The table gives calculated effective hole mass and volume per atom for 11 crystals of 5 elements. The calculations were done in VASP at the PBEsol level.

| crystal | hole mass (mₑ) | volume per atom (Å³) |
|---|---|---|
| NaLi2AgH8N4 (C2) | 1.77 | 9.598 |
| Na2Li2Ta3NbO12 (R3) | 2.56 | 11.319 |
| Y3AlGa2In2N8 (Cm) | 1.12 | 12.048 |
| MgGa2In2CdO8 (Pm) | 1.87 | 12.258 |
| ZrHfSnPbO6 (Imm2) | 0.59 | 14.141 |
| ZnBeGeSnP4 (I-4) | 0.21 | 19.698 |
| CdCuAgSiS4 (I-4) | 0.45 | 20.047 |
| LiLu4CuAg2S8 (Cm) | 0.57 | 20.408 |
| ZnHgSiSe2S2 (C2) | 0.35 | 22.795 |
| AlIn4SbAsP3 (P1) | 0.11 | 26.335 |
| Y3AgTeSeS3 (P-6) | 0.78 | 36.147 |

In general, the volume per atom goes down as the effective hole mass goes up, although not in every case. Y3AgTeSeS3 and ZnBeGeSnP4 depart from this pattern. The effective hole mass is larger for Y3AgTeSeS3 (0.78 mₑ) than for ZnBeGeSnP4 (0.21 mₑ), yet the volume per atom of Y3AgTeSeS3, at 36.147 Å³, is larger than the 19.698 Å³ found for ZnBeGeSnP4. The 4 crystals that contain sulfur have a mean volume per atom of 24.849 Å³, compared with 15.057 Å³ for the others. Of all the crystals in the table, Y3AgTeSeS3 has the largest volume per atom (36.147 Å³) and NaLi2AgH8N4 the smallest (9.598 Å³).